Entries: 8 crystals that contain barium. Columns: minimum direct gaps, as calculated with HSE06 in VASP. These calculations use structures previously relaxed with r2SCAN. The mean atomic mass follows directly from the formula and is not a calculated value.

```
crystal	structure	mean atomic mass (u)	minimum direct gap (eV)
BaZrAl2O6	P4/mmm	37.9	3.55
Ba2SiO4	I4/mmm	52.4	4.73
Ba3Hf2TiO9	P4/mmm	64.1	3.36
BaScGeF	P4/nmm	68.5	1.43
BaO	rock salt	76.7	3.36
Ba2CdSe2F2	P-4m2	83.3	2.90
Ba5Se4S	Immm	103.5	2.97
BaAu2O2	I4_1/amd	112.7	2.69
```

Where the mean atomic mass is higher, the minimum direct gap is smaller in most cases. The comparison between Ba5Se4S and BaScGeF breaks the pattern. The mean atomic mass is 103.5 u for Ba5Se4S and 68.5 u for BaScGeF, but the minimum direct gap of Ba5Se4S, 2.97 eV, is larger than the 1.43 eV found for BaScGeF. The minimum direct gap ranges from 1.43 eV for BaScGeF to 4.73 eV for Ba2SiO4. Averaged over the 5 crystals that contain oxygen, the minimum direct gap is 3.54 eV, against 2.43 eV for the remaining ones.